For 19 zinc-doped crystals, we report the change in volume per atom and distance to the site's neighbours as obtained from calculations with r2SCAN, run in the unnamed plane-wave code.

| crystal | crystal structure | defect | change in volume (%) | mean distance to neighbours (Å) |
|---|---|---|---|---|
| Cs2CuAuO2 | C2/m | Zn-doped, cell of 36 atoms | 1.01 | 1.832 |
| MgGa2O4 | Imma | Zn-doped, cell of 56 atoms | 0.54 | 1.954 |
| Al2O3 | R-3c | Zn-doped, cell of 40 atoms | 1.26 | 2.028 |
| LiAlO2 | P4_12_12 | Zn-doped, cell of 32 atoms | 3.13 | 2.098 |
| Cu2SiS3 | Cmc2_1 | Zn-doped, cell of 36 atoms | 1.11 | 2.338 |
| Cd3Hg2SeS4 | I-4m2 | Zn-doped, cell of 30 atoms | −1.71 | 2.358 |
| GaCuSe2 | P-4m2 | Zn-doped, cell of 32 atoms | −0.20 | 2.453 |
| InAs | wurtzite | Zn-doped, cell of 48 atoms | −1.07 | 2.482 |
| CdSe | wurtzite | Zn-doped, cell of 36 atoms | −1.29 | 2.484 |
| Pt2Si3 | P6_3/mmc | Zn-doped, cell of 30 atoms | 0.27 | 2.570 |
| LaOs4As12 | Im-3 | Zn-doped, cell of 34 atoms | 0.47 | 2.633 |
| GaCuHg2Te4 | I-4 | Zn-doped, cell of 40 atoms | 1.37 | 2.658 |
| TiNbAl2Ru4 | R-3m | Zn-doped, cell of 32 atoms | −0.01 | 2.661 |
| Ag3Br2Cl | P-3m1 | Zn-doped, cell of 24 atoms | −0.38 | 2.711 |
| KLiSe | P4/nmm | Zn-doped, cell of 48 atoms | 1.00 | 2.745 |
| CuPd7 | Fm-3m | Zn-doped, cell of 32 atoms | 0.25 | 2.746 |
| Sc5Co4Ni | P4/mmm | Zn-doped, cell of 40 atoms | 1.56 | 2.810 |
| GaAg3 | Cu3Au type | Zn-doped, cell of 32 atoms | −0.54 | 2.870 |
| Cd8Au5 | I-43m | Zn-doped, cell of 26 atoms | −0.26 | 3.049 |

No clear trend connects the distance to the site's neighbours with the change in volume per atom here. For the 4 crystals that contain oxygen, the mean distance to the site's neighbours comes to 1.978 Å, against 2.638 Å for the other entries.